For 14 crystals of space group Pm, the volume per atom and density below were computed with PBE using VASP. Unlike the other columns, the mean atomic mass is fixed by the formula.

| crystal | mean atomic mass (u) | volume per atom (Å³) | density (g/cm³) |
|---|---|---|---|
| BiTe | 168.3 | 42.3 | 6.61 |
| In5Sb2As3 | 104.2 | 26.2 | 6.61 |
| Ga4AsN3 | 49.5 | 14.3 | 5.73 |
| Be2Cd2S | 55.0 | 18.0 | 5.08 |
| Ca2Sn2N | 66.3 | 23.6 | 4.68 |
| RuSi6 | 38.5 | 16.7 | 3.84 |
| AlGa3P4 | 45.0 | 20.9 | 3.58 |
| AlSi11N15 | 20.2 | 11.0 | 3.05 |
| Sc3AlP | 38.6 | 23.0 | 2.78 |
| Si | 28.1 | 20.2 | 2.30 |
| SiC2 | 17.4 | 16.4 | 1.76 |
| B5P | 14.2 | 13.5 | 1.75 |
| Li3Br | 25.2 | 28.5 | 1.47 |
| MgH2 | 8.8 | 12.2 | 1.20 |

The largest volume per atom belongs to BiTe (42.3 Å³), the smallest to AlSi11N15 (11.0 Å³). The volume per atom mostly rises with the mean atomic mass: a higher mean atomic mass tends to come with a larger volume per atom. Be2Cd2S goes against this: its mean atomic mass is higher than that of Li3Br (55.0 u against 25.2 u), yet its volume per atom is smaller (18.0 Å³ against 28.5 Å³).